The table below lists the net spin moment per atom and degree of spin polarisation near the Fermi level of 11 crystals that contain tin, as calculated with PBE in CP2K 2026.2. Prior to these calculations, PBEsol had been used to relax the crystal structures. No calculation was needed for the mean atomic mass, which was derived from the formula of each crystal.

```
crystal	structure	net moment per atom (μB)	degree of spin polarisation (%)	mean atomic mass (u)
TiSi2SnC2	Imm2	0.18	9.3	41
Sr2RuSnO6	C2/m	0.20	99.9	49
Fe2SnPbO6	Fm-3m	0.69	5.4	53
Mn3SnN	Pm-3m	0.60	13.8	60
TaRuSn2O6	Fm-3m	0.10	68.5	62
Mn5FeSn2	Amm2	1.29	4.2	71
Mn3Fe3Sn2	P4mm	1.69	5.5	71
RuSnPb2O6	C2/m	0.20	96.7	73
RuSnPb2O6	I4/m	0.20	92.2	73
MnCu2SnSe4	I-42m	0.59	9.1	77
Mn3Rh3Sn2	P4mm	1.21	5.2	89
```

The net spin moment per atom ranged from 0.10 μB for TaRuSn2O6 to 1.69 μB for Mn3Fe3Sn2. On the whole, where the degree of spin polarisation near the Fermi level was higher, the net spin moment per atom was smaller.

One exception was Sr2RuSnO6, whose degree of spin polarisation near the Fermi level of 99.9 % was higher than the 68.5 % of TaRuSn2O6, while its net spin moment per atom, 0.20 μB, was larger than that of TaRuSn2O6, 0.10 μB. In the comparison of Mn3Fe3Sn2 with Mn3Rh3Sn2, the tendency did not hold either. Mn3Fe3Sn2 reached the higher degree of spin polarisation near the Fermi level of the two (5.5 % versus 5.2 %), yet its net spin moment per atom (1.69 μB) was larger than that of Mn3Rh3Sn2 (1.21 μB). With almost the same degree of spin polarisation near the Fermi level (5.4 % against 5.5 %), Fe2SnPbO6 and Mn3Fe3Sn2 still differed markedly in net spin moment per atom (0.69 μB against 1.69 μB). Splitting the table gave a mean net spin moment per atom of 1.08 μB for the 5 crystals that contain manganese and of 0.26 μB for the others.